## Computed densities of states near the Fermi level for crystals of four elements

The table lists the densities of states near the Fermi level of 13 crystals of four elements, calculated with LAK in VASP 6.6.1. The crystal structures had been relaxed with PBE before these calculations. Unlike the other columns, the mean atomic mass came from the formula rather than from the calculations.

| crystal | structure | DOS within 0.2 eV of the Fermi level (states/eV per atom) | mean atomic mass (u) |
|---|---|---|---|
| CoNi3Si3Ge | Pm | 0.27 | 49 |
| Zn2HgAsP | P4mm | 0.42 | 87 |
| Ca2InAuO4 | P4/mmm | 0.15 | 57 |
| HfWMo2N4 | P2/m | 0.43 | 76 |
| VCrCl2F6 | Fm-3m | 1.25 | 29 |
| Nb2BiAsS4 | P-3m1 | 0.24 | 75 |
| HfTiBN | R3m | 0.21 | 63 |
| Co2Cu4PdPt | P4mm | 0.67 | 84 |
| Ni3IrSi3Ge | Pm | 0.26 | 66 |
| YCuTeO | P3m1 | 0.15 | 74 |
| SrHfTi2O6 | P4/mmm | 0.49 | 46 |
| AlGaAsN | P3m1 | 0.06 | 46 |
| NaNb2FeO6 | P4/mmm | 0.35 | 36 |

Across the table, the density of states near the Fermi level ranged from 0.06 states/eV per atom for AlGaAsN to 1.25 states/eV per atom for VCrCl2F6. The mean atomic mass and the density of states near the Fermi level showed no evident connection across these crystals.

The calculations gave no information on whether each crystal can actually be made. Some of them exist only on paper.